# Crystals that contain hafnium: net spin moments per atom

Listed are 19 crystals that contain hafnium and their net spin moments per atom. The calculations used PBE and were carried out in FLEUR. Before these calculations, the structures had been relaxed with PBEsol. The mean atomic mass is given for reference. It is derived from the formula, not computed.

```
crystal     structure  mean atomic mass (u)  net moment per atom (μB)
ZrHfCrN3         I4mm                  60.6                      0.41
HfCr2CN2       I4/mmm                  53.8                      0.83
Hf2CrN3          Immm                  75.2                      0.36
HfVCoSi2        I-4m2                  68.9                      0.36
HfNb2VO8         Cmmm                  45.3                      0.23
ZrHfMn4        P6_3mc                  81.6                      0.25
HfTiCrN3         I4mm                  53.4                      0.34
HfVS4           P-4m2                  59.6                      0.17
HfMn6Ga6       P6/mmm                  71.3                      0.60
Hf2CrN3          C2/c                  75.2                      0.33
HfMnB           P-62m                  81.4                      0.49
HfMoN2F2        P-4m2                  56.7                      0.33
HfMn2        P6_3/mmc                  96.1                      0.22
HfCrAlN3         I4mm                  49.9                      0.40
Zr3HfCr2N6      P-62m                  53.3                      0.21
Ca2HfRuO6        I4/m                  45.6                      0.20
BaHfFe2O6      P4/mmm                  52.4                      0.42
HfCr3N4         Pm-3m                  48.8                      1.02
HfVFe2        Heusler                  85.3                      0.24
```

The net spin moment per atom does not follow the mean atomic mass in any consistent way here. The net spin moment per atom is largest for HfCr3N4, at 1.02 μB, and smallest for HfVS4, at 0.17 μB.